Debye temperature and maximum zone-centre phonon frequency without LO shift computed for a set of crystals of three elements

The Debye temperature and maximum zone-centre phonon frequency without LO shift given here for 9 crystals of three elements are results of PBEsol calculations run in Quantum ESPRESSO.

```
crystal,structure,elastic Debye temperature (K),"max. phonon at Γ, no LO shift (cm⁻¹)"
ZnSiO3,Amm2,494.1,980
TiSiO4,I-4m2,763.7,794
GaB2P3,I-4m2,717.0,728
TiMoN2,Imm2,904.6,632
Sc3SnB,Pm-3m,491.7,488
ScAlAs2,P3m1,213.8,325
CsInS2,R-3m,236.5,277
MnPtAs,half-Heusler,172.8,205
Cs2ClF,R-3m,145.6,173
```

Of all entries, TiMoN2 has the highest Debye temperature (904.6 K) and Cs2ClF the lowest Debye temperature (145.6 K). The Debye temperature and the maximum zone-centre phonon frequency without LO shift tend to rise together across the table. TiMoN2 has a higher Debye temperature than ZnSiO3, 904.6 K against 494.1 K. Its maximum zone-centre phonon frequency without LO shift is nevertheless lower, 632 cm⁻¹ against 980 cm⁻¹. ZnSiO3 and Sc3SnB have nearly the same Debye temperature (494.1 K and 491.7 K) but clearly different maximum zone-centre phonon frequencies without LO shift (980 cm⁻¹ and 488 cm⁻¹).